Table of effective hole mass and band gap for crystals of four elements

Calculated values of the effective hole mass and band gap for 9 crystals of four elements are collected in the table. The calculations used TM in VASP. The crystal structures were relaxed beforehand with HSE06, a different method from the one used for these values. The mean atomic mass follows from the chemical formula alone and did not need any calculation.

```
crystal             hole mass (mₑ)  band gap (eV)  mean atomic mass (u)
CdCu2SiTe4 (Ama2)             0.20          0.472                 97.25
ZnAlSbTe (R3m)                0.21          1.369                 85.43
B8SbAsP6 (Amm2)               0.28          0.983                 29.31
Al4GaAsP4 (Cm)                0.36          1.490                 37.65
Mg2ZnCdSe4 (I-42m)            0.39          1.877                 67.79
GaBiTeO6 (P312)               0.60          2.577                 55.81
SrAlGaS4 (P4/nbm)             0.93          2.853                 44.65
AlGaTeS2 (Pmm2)               2.02          2.454                 57.69
ScZrTaO6 (P4_2nm)             2.05          3.422                 45.90
```

- At the top of the range of effective hole mass is ScZrTaO6 with 2.05 mₑ. At the bottom is CdCu2SiTe4 with 0.20 mₑ.
- A larger band gap mostly goes with a larger effective hole mass in this table.
- Compare ZnAlSbTe with B8SbAsP6. The band gap of ZnAlSbTe is larger (1.369 eV against 0.983 eV), while its effective hole mass is smaller (0.21 mₑ against 0.28 mₑ).